# Minimum optical phonon frequency and static permittivity across crystals of space group Pmm2

Below are 18 crystals of space group Pmm2 with their minimum optical phonon frequency and static permittivity, all computed at the PBEsol level using VASP 6.6.1.

| crystal | min. optical phonon at Γ (cm⁻¹) | static relative permittivity |
|---|---|---|
| KYSO | 58.5 | 7 |
| RbYSO | 45.0 | 7 |
| NaYSO | 101.2 | 7 |
| MgCdSeS | 62.6 | 8 |
| Mg3ZnO4 | 90.8 | 9 |
| ZnBeTeSe | 81.2 | 10 |
| CaMgAsI | 32.8 | 10 |
| Al5GaP6 | 80.1 | 11 |
| Al2GaInP4 | 71.0 | 12 |
| AlGa3P4 | 90.1 | 12 |
| MgZnO2 | 112.6 | 16 |
| ZrHfSO3 | 67.4 | 24 |
| NaZn2TlF6 | 56.8 | 25 |
| CaTi2PbO6 | 80.9 | 28 |
| ZrHfTeO3 | 42.2 | 32 |
| BaCaZr2O6 | 84.5 | 37 |
| HfTi2GeO8 | 38.0 | 39 |
| Zr3HfO8 | 86.2 | 52 |

For the 4 crystals that contain hafnium, the mean static permittivity is 37, compared with 14 for all other entries. Comparing static permittivity with minimum optical phonon frequency across the table reveals no clear pattern. These results say nothing about whether each crystal can be made, and some are known only on paper.